### Calculated Debye temperature and maximum zone-centre phonon frequency without LO shift of crystals that contain aluminium

Listed are 9 crystals that contain aluminium together with their Debye temperature and maximum zone-centre phonon frequency without LO shift. The values were calculated in VASP with PBEsol. The mean atomic mass is included for reference. It is derived from the composition, not calculated.

```
crystal              elastic Debye temperature (K)  mean atomic mass (u)  max. phonon at Γ, no LO shift (cm⁻¹)
AlCuPt (Imm2)                               332.39                  95.2                                286.22
Al2Ga2Sb3As (P-4m2)                         281.36                  79.2                                344.65
AlIn3N4 (P3m1)                              430.94                  53.4                                731.85
YAlIn2N4 (Cmmm)                             555.60                  50.2                                597.20
TiAl6W (P4/mmm)                             564.59                  49.2                                374.37
Al3Cu (R-3m)                                421.23                  36.1                                330.56
Li2AlRu (F-43m)                             426.76                  35.5                                456.81
Sc4AlN5 (Immm)                              915.58                  27.7                                689.57
TiAlC2 (P4/mmm)                             811.41                  24.7                                599.18
```

At the upper end of the Debye temperature values stands Sc4AlN5, with 915.58 K. At the lower end stands Al2Ga2Sb3As, with 281.36 K. Crystals with a higher maximum zone-centre phonon frequency without LO shift tend, on the whole, to have a higher Debye temperature as well.

The tendency does not hold for AlIn3N4 and TiAl6W. With a maximum zone-centre phonon frequency without LO shift of 731.85 cm⁻¹, AlIn3N4 exceeds TiAl6W (374.37 cm⁻¹) in this respect, but its Debye temperature of 430.94 K is lower than that of TiAl6W, which is 564.59 K. A similar maximum zone-centre phonon frequency without LO shift does not imply a similar Debye temperature: YAlIn2N4 and TiAlC2, at 597.20 cm⁻¹ and 599.18 cm⁻¹, have Debye temperature values of 555.60 K and 811.41 K.